**Computed c-axis phonon-limited resistivity at 300 K and electron mean free path at 300 K: crystals of space group P4/nmm**

For 16 crystals of space group P4/nmm, the c-axis phonon-limited resistivity at 300 K and electron mean free path at 300 K were calculated with r2SCAN. The calculations were run in the unnamed plane-wave code, and the results are collected in the table.

```
crystal  c-axis phonon-limited resistivity at 300 K (μΩ cm)  electron mean free path at 300 K (nm)
ZrCoGe2                                                28.1                                   7.17
Cu2Sn                                                   7.3                                  13.75
RhRu                                                   10.7                                   5.51
NiIrGe                                                 57.7                                   1.71
ScHfAl                                                112.0                                   2.98
ScHfSb                                                113.0                                   4.02
WMo                                                     6.4                                  14.91
TaMo                                                    6.8                                  13.05
TaSiSb                                                 39.5                                  14.74
TiCuW                                                  23.4                                   9.54
TiCu                                                   25.7                                   6.29
TiCuMo                                                 20.0                                   9.90
PtRh                                                   10.1                                   6.28
InCu2                                                   5.7                                  13.87
TaSiAs                                                 41.9                                   8.06
ZrTiGe                                                 72.9                                   3.13
```

When the crystals are compared by electron mean free path at 300 K, those with the longer values are mostly found to have a lower c-axis phonon-limited resistivity at 300 K. TaSiSb and PtRh go against this. Although the electron mean free path at 300 K of TaSiSb (14.74 nm) is longer than that of PtRh (6.28 nm), a higher c-axis phonon-limited resistivity at 300 K is obtained for TaSiSb: 39.5 μΩ cm against 10.1 μΩ cm. Likewise, TaSiAs is found to have a longer electron mean free path at 300 K than RhRu (8.06 nm and 5.51 nm, respectively), yet a c-axis phonon-limited resistivity at 300 K that is higher (41.9 μΩ cm and 10.7 μΩ cm). Among the listed crystals, the c-axis phonon-limited resistivity at 300 K is highest for ScHfSb, at 113.0 μΩ cm, and lowest for InCu2, at 5.7 μΩ cm.